This entry covers 8 point defects in crystals that contain zirconium. Their distance to the site's neighbours and change in volume per atom were calculated with PET-MAD-S 1.6, using UPET.

```
crystal	crystal structure	defect	mean distance to neighbours (Å)	change in volume (%)
Ba2ZrHfO6	P4/mmm	Sr-doped, cell of 40 atoms	2.928	-0.519
Ba2ZrTaO6	P4/mmm	Sr-doped, cell of 30 atoms	2.902	-0.684
ZrNi	Cmcm	12.5% Mn	2.676	-0.095
ZrHf2C3	P-3m1	Cl-doped, cell of 24 atoms	2.515	2.705
Zr2HfCN2	P-3m1	S-doped, cell of 24 atoms	2.454	2.960
ZrN	NiAs type	5.56% P	2.441	2.888
ZrWN2	P-6	11.1% Ti	2.186	-1.174
Zr2Al4C5	R-3m	N-doped, cell of 33 atoms	2.048	-0.856
```

Sr-doped Ba2ZrHfO6 has the largest distance to the site's neighbours in the table, at 2.928 Å. N-doped Zr2Al4C5 has the smallest, at 2.048 Å. Knowing the change in volume per atom of a crystal in this table says little about its distance to the site's neighbours. The mean distance to the site's neighbours is 2.339 Å for the 3 crystals that contain carbon. It is 2.627 Å for the remaining ones.